### Densities of states near the Fermi level of crystals that contain yttrium

For 12 crystals that contain yttrium, the densities of states near the Fermi level below were calculated with LDA in VASP. Crystal structures come from a prior relaxation with r2SCAN. The column for mean atomic mass is derived from the formula alone.

```
crystal,DOS within 0.2 eV of the Fermi level (states/eV per atom),mean atomic mass (u)
YCr2B6 (Immm),0.43,28.64
YMg2PC (P4mm),0.09,36.10
KYNb2O6 (I-42m),0.38,40.98
Ca2YPC (P4/mmm),0.17,42.41
BaYFe2O5 (P4/mmm),0.51,46.44
YCu2Si2 (I4/mmm),0.24,54.43
YS (rock salt),0.46,60.48
Y2C (R-3m),0.95,63.27
YCd2PC (P4mm),0.13,71.34
YScSb (P4/nmm),0.90,85.21
YPtSn (half-Heusler),1.11,134.23
YIr5 (P6/mmm),1.28,175.00
```

Where the mean atomic mass is higher, the density of states near the Fermi level is mostly higher as well. Compare YCd2PC and YCr2B6: the mean atomic mass is 71.34 u against 28.64 u, the density of states near the Fermi level 0.13 states/eV per atom against 0.43 states/eV per atom, so YCd2PC combines a higher mean atomic mass with a density of states near the Fermi level that is lower.